Listed below are 6 crystals of space group P4_2/nmc with their lattice parameter a and minimum direct gap, as obtained from r2SCAN+rVV10 calculations in VASP 6.6.1. The mean atomic mass listed in the table follows from the formula of each crystal rather than from the computed results.

| crystal | a (Å) | minimum direct gap (eV) | mean atomic mass (u) |
|---|---|---|---|
| TiO2 | 3.3712 | 2.854 | 26.6 |
| ZrO2 | 3.5961 | 4.673 | 41.1 |
| SnO2 | 3.5410 | 1.834 | 50.2 |
| HfO2 | 3.5543 | 5.332 | 70.2 |
| HfS2 | 4.3479 | 1.079 | 80.9 |
| HfSe2 | 4.5721 | 0.524 | 112.1 |

At the upper end of the range of lattice parameter a lies HfSe2 with 4.5721 Å. At the lower end lies TiO2 with 3.3712 Å. For most crystals in the table, a larger lattice parameter a is accompanied by a higher mean atomic mass.

An exception to this tendency is ZrO2: its lattice parameter a is larger than that of SnO2 (3.5961 Å against 3.5410 Å), yet its mean atomic mass is lower (41.1 u against 50.2 u). For the series HfO2 3.5543 Å, HfS2 4.3479 Å, HfSe2 4.5721 Å, where only one element changes down its group, the lattice parameter a is found to increase monotonically. When the table is divided into the 3 crystals that contain hafnium and the rest, mean values of the lattice parameter a of 4.1581 Å and 3.5028 Å are found.